Listed here are 6 films with (001) faces together with their minimum direct gap, electron affinity, surface energy and mean nearest-neighbour distance, each obtained from a PBE calculation in CP2K.

```
crystal	crystal structure	film	minimum direct gap (eV)	electron affinity (eV)	surface energy (J/m²)	mean nearest-neighbour distance (Å)
RbF(001)	rock salt	5.7 Å	4.777	0.77	0.1	2.76
HfO2(001)	I4_1/amd	5.2 Å	4.151	1.90	1.2	2.05
Al2Ge2O7(001)	C2/c	4.6 Å	3.283	3.31	1.3	1.71
ZrO2(001)	rutile	4.8 Å	2.540	2.19	2.0	2.02
PbSe(001)	rock salt	9.2 Å	0.834	3.72	0.2	3.01
ScN(001)	rock salt	6.8 Å	0.173	3.38	1.2	2.20
```

The surface energy and the mean nearest-neighbour distance tend to move in opposite directions: a higher surface energy usually comes with a smaller mean nearest-neighbour distance. Not every pair follows the pattern. For ZrO2(001) and Al2Ge2O7(001), the surface energies are 2.0 J/m² and 1.3 J/m², so ZrO2(001) has the higher surface energy, yet the mean nearest-neighbour distances are 2.02 Å and 1.71 Å, and the mean nearest-neighbour distance of ZrO2(001) is the larger one.

For the 3 crystals in the table that contain oxygen, the mean surface energy comes to 1.5 J/m². The remaining crystals have a mean of 0.5 J/m². ZrO2(001) shows the highest surface energy in the table (2.0 J/m²), while the lowest belongs to RbF(001) (0.1 J/m²).